Table entries give the maximum atomic spin moment and maximum shift of a host atom for 6 hydrogen interstitials. These values come from rev-vdW-DF2 calculations carried out in VASP.

```
crystal    crystal structure                            defect  max. spin moment of an atom (μB)  max. shift of a host atom (Å)
C                       R-3m  H interstitial, cell of 37 atoms                             0.345                           0.08
Sc2Ge2Te5              P-3m1  H interstitial, cell of 37 atoms                             0.250                           0.12
CrTe2                  P-3m1  H interstitial, cell of 28 atoms                             2.691                           0.13
FeRuCl6                P-31m  H interstitial, cell of 25 atoms                             3.550                           0.33
NiPO3                   C2/m  H interstitial, cell of 31 atoms                             1.511                           0.73
FeI2               CdI2 type  H interstitial, cell of 25 atoms                             3.343                           0.75
```

Crystals with a larger maximum atomic spin moment tend to have a larger maximum shift of a host atom as well. The tendency does not hold for the H interstitial in C and the H interstitial in Sc2Ge2Te5. Of the two, the H interstitial in C has the larger maximum atomic spin moment, at 0.345 μB compared with 0.250 μB. Its maximum shift of a host atom, however, is smaller: 0.08 Å compared with 0.12 Å. The maximum shift of a host atom ranges from 0.08 Å for the H interstitial in C to 0.75 Å for the H interstitial in FeI2.